For each of 10 crystals that contain iron, the net spin moment per atom and minimum optical phonon frequency were calculated with PBEsol, using SIESTA 5.4.2, and are entered in the table.

```
crystal,structure,net moment per atom (μB),min. optical phonon at Γ (cm⁻¹)
Fe2Ni,antifluorite,2.121,209.31
Fe3Pt,Cu3Au type,2.091,138.58
MnFeNiPd,Pmmm,1.795,136.34
FeCoNiPt,Pmmm,1.393,132.56
FeCoNiPd,Pmmm,1.388,133.02
FeSe,NiAs type,1.256,120.46
FeNi3,Cu3Au type,1.192,212.95
Sr2CdFeO4,I4/mmm,0.403,-32.69
K2LiFeH6,P4/mmm,0.233,107.73
FeF2,rutile,0.000,52.54
```

On the whole, crystals with a larger net spin moment per atom also have a higher minimum optical phonon frequency, though not without exception. Compare MnFeNiPd with FeNi3: MnFeNiPd has the larger net spin moment per atom (1.795 μB against 1.192 μB) but the lower minimum optical phonon frequency (136.34 cm⁻¹ against 212.95 cm⁻¹). Split by whether they contain nickel: 5 crystals do, with a mean minimum optical phonon frequency of 164.84 cm⁻¹, and the rest average 77.32 cm⁻¹.

The table gives imaginary frequencies as negative numbers. A structure with such a mode is not stable in this form.